Table of band gap and volume per atom for crystals of space group Cm that contain phosphorus

Using VASP with r2SCAN+rVV10, we computed the band gap and volume per atom of 9 crystals of space group Cm that contain phosphorus. The results are listed in the table.

```
crystal       band gap (eV)  volume per atom (Å³)
AlB5PN5                 0.0                11.963
In5Sb2P3                0.3                28.875
TaNbP2                  0.0                15.898
AlInP2                  1.8                22.738
TaNb3As2P2              0.0                16.743
AlSbP2                  0.6                23.688
Al2GaInAs2P2            1.3                22.686
AlBPN                   0.0                12.674
Al3PSeS2                2.0                23.060
```

I found that a larger band gap usually went together with a larger volume per atom. AlInP2 and In5Sb2P3 went against this. With 1.8 eV, AlInP2 had a larger band gap than In5Sb2P3, which had 0.3 eV. Even so, the volume per atom of AlInP2, 22.738 Å³, was smaller than that of In5Sb2P3, 28.875 Å³. The 6 crystals that contain aluminium had a mean band gap of 0.9 eV, while the mean for the remaining crystals was 0.1 eV.